### Density of states at the Fermi level, density and mean nearest-neighbour distance of crystals that contain tellurium

The table below lists the density of states at the Fermi level, density and mean nearest-neighbour distance of 11 crystals that contain tellurium, calculated with LDA in CP2K.

| crystal | structure | DOS at the Fermi level (states/eV per atom) | density (g/cm³) | mean nearest-neighbour distance (Å) |
|---|---|---|---|---|
| TiSiTe2 | Pmm2 | 0.54 | 5.72 | 2.670 |
| Ti2TeSe3 | P3m1 | 0.48 | 5.77 | 2.569 |
| ScSbTe2S | R3m | 0.01 | 5.77 | 2.786 |
| Sc4Te3Se3 | Cm | 0.15 | 5.79 | 2.750 |
| Ga2Te2S | R3m | 0.39 | 6.11 | 2.613 |
| Ga4Te3Se3 | Cm | 0.27 | 6.18 | 2.604 |
| In2Te2S | R3m | 0.37 | 6.48 | 2.785 |
| CdGeTe2 | I4/mcm | 0.36 | 6.88 | 2.864 |
| InBiSb2Te6 | R3m | 0.03 | 7.07 | 3.008 |
| FeTe2 | P6_3/mmc | 0.58 | 7.46 | 2.594 |
| FeTe2 | P-3m1 | 1.22 | 7.70 | 2.555 |

Compare the density of states at the Fermi level and mean nearest-neighbour distance columns: a higher density of states at the Fermi level tends to go with a smaller mean nearest-neighbour distance. Not every pair follows this. For TiSiTe2 and Ga4Te3Se3 the density of states at the Fermi level is 0.54 states/eV per atom and 0.27 states/eV per atom, and the mean nearest-neighbour distance is 2.670 Å and 2.604 Å, so TiSiTe2 has the higher density of states at the Fermi level but the larger mean nearest-neighbour distance. The density of states at the Fermi level ranges from 0.01 states/eV per atom for ScSbTe2S up to 1.22 states/eV per atom for FeTe2 (P-3m1).

Keep in mind that LDA tends to give slightly too small volumes, and therefore slightly too high densities.